## Calculated mean nearest-neighbour distance and density of crystals of space group C2/m

Calculations with SevenNet-l3i5 in SevenNet have given us the mean nearest-neighbour distance and density of 12 crystals of space group C2/m, which are set out in the table below. The mean atomic mass depends only on the formula, so it is not an outcome of the calculations.

| crystal | mean nearest-neighbour distance (Å) | mean atomic mass (u) | density (g/cm³) |
|---|---|---|---|
| TlBiSeS | 2.9841 | 131 | 7.465 |
| Zr6As5C | 2.5110 | 78 | 6.672 |
| PdPtTe4 | 2.7233 | 135 | 8.728 |
| K2AgF4 | 2.3382 | 37 | 3.483 |
| LiCuO2 | 1.9232 | 26 | 4.352 |
| K8NbGaO8 | 2.2348 | 34 | 2.706 |
| Ta2H | 2.0036 | 121 | 15.555 |
| ZrNb2N3 | 2.2040 | 53 | 7.725 |
| Mg3ZnO4 | 2.1309 | 25 | 4.290 |
| Sr2ZrHfN4 | 2.3593 | 63 | 7.105 |
| ScAlCu2O4 | 1.8958 | 33 | 4.689 |
| Ta2Cl | 2.6558 | 132 | 11.916 |

The table suggests that a larger mean nearest-neighbour distance goes, more often than not, with a higher mean atomic mass. The comparison between K2AgF4 and Ta2H runs the other way. Although the mean nearest-neighbour distance of K2AgF4 is larger, at 2.3382 Å against 2.0036 Å, its mean atomic mass is lower, at 37 u against 121 u. The largest mean nearest-neighbour distance in the table belongs to TlBiSeS (2.9841 Å), and the smallest to ScAlCu2O4 (1.8958 Å).